## Computed values: surface energy and mean nearest-neighbour distance of films with (11-20) faces

Here are 6 films with (11-20) faces. For each one the table gives the surface energy and mean nearest-neighbour distance. These are calculated values, from PET-OMAD-S runs in UPET.

| crystal | crystal structure | film | surface energy (J/m²) | mean nearest-neighbour distance (Å) |
|---|---|---|---|---|
| AlBAs2(11-20) | R3m | 12.8 Å | 0.554 | 2.158 |
| Zn2TeSe(11-20) | P3m1 | 8.3 Å | 0.258 | 2.445 |
| Ge3C(11-20) | P6_3mc | 9.1 Å | 0.645 | 2.083 |
| GaInSb2(11-20) | R3m | 8.9 Å | 0.431 | 2.689 |
| In3P2N(11-20) | P3m1 | 3.9 Å | 0.491 | 2.277 |
| SnGeSiC(11-20) | P3m1 | 5.6 Å | 1.073 | 2.044 |

Crystals with a higher surface energy tend to have a smaller mean nearest-neighbour distance. The rule is not strict. GaInSb2(11-20) and Zn2TeSe(11-20) break the pattern. With 0.431 J/m² against 0.258 J/m², GaInSb2(11-20) has the higher surface energy. Its mean nearest-neighbour distance of 2.689 Å is larger than the 2.445 Å of Zn2TeSe(11-20). The mean nearest-neighbour distance ranges from 2.044 Å for SnGeSiC(11-20) to 2.689 Å for GaInSb2(11-20).